**Crystals of space group Cmmm: maximum atomic spin moment and volume per atom**

We calculated the maximum atomic spin moment and volume per atom of 8 crystals of space group Cmmm with PBEsol, using the unnamed plane-wave code. The table shows the results.

| crystal | max. spin moment of an atom (μB) | volume per atom (Å³) |
|---|---|---|
| NaCrF4 | 2.31 | 12.78 |
| Al3Fe5 | 2.03 | 11.13 |
| Zr3VN4 | 0.90 | 11.06 |
| MnFeNi6 | 3.12 | 10.72 |
| ZrHfV2N4 | 0.71 | 10.28 |
| TiNbCr2O8 | 1.97 | 10.23 |
| ThFeB4 | 0.34 | 10.16 |
| TiV3O8 | 0.78 | 9.80 |

The maximum atomic spin moment and the volume per atom tend to rise together: a larger maximum atomic spin moment usually goes with a larger volume per atom. An exception is MnFeNi6, whose maximum atomic spin moment of 3.12 μB is larger than that of Al3Fe5 (2.03 μB), while its volume per atom, 10.72 Å³, is smaller than that of Al3Fe5, 11.13 Å³. The largest volume per atom belongs to NaCrF4, at 12.78 Å³, while TiV3O8 has the smallest, at 9.80 Å³.